## Films that contain boron, calculated ionisation energy, electron affinity and band gap

This table holds calculated ionisation energy, electron affinity and band gap for 9 films that contain boron. The method is LDA, and the program is GPAW.

\begin{tabular}{lrrrrr}
\hline
crystal & crystal structure & film & ionisation energy (eV) & electron affinity (eV) & band gap (eV) \\
\hline
B5P3N2(110) & – & 8 Å, N at the surface & 5.251 & 4.855 & 0.395 \\
GaBSbAs(11-20) & R3m & 3.8 Å & 5.368 & 4.295 & 1.073 \\
LiBSe2(11-20) & P3m1 & 3.5 Å & 5.795 & 3.588 & 2.207 \\
B3PN2(100) & Imm2 & 6.9 Å & 6.077 & 4.699 & 1.377 \\
B2SbAs(11-20) & R3m & 7.0 Å & 5.207 & 4.962 & 0.245 \\
AlBAs2(11-20) & R3m & 5.5 Å & 4.485 & 4.039 & 0.445 \\
B3SbAs2(100) & Imm2 & 6.9 Å & 5.346 & 4.993 & 0.354 \\
InBAs2(11-20) & R3m & 5.7 Å & 4.491 & 4.088 & 0.403 \\
B2PN(11-20) & R3m & 5.8 Å & 5.513 & 4.471 & 1.041 \\
\hline
\end{tabular}

The electron affinity is mostly smaller where the band gap is larger. Against this tendency, the band gap of B3PN2(100) exceeds that of AlBAs2(11-20) (1.377 eV against 0.445 eV), while its electron affinity is larger: 4.699 eV against 4.039 eV. The 3 entries that contain antimony average 4.750 eV in electron affinity, against 4.290 eV for all other entries. Electron affinity ranges from 3.588 eV for LiBSe2(11-20) to 4.993 eV for B3SbAs2(100).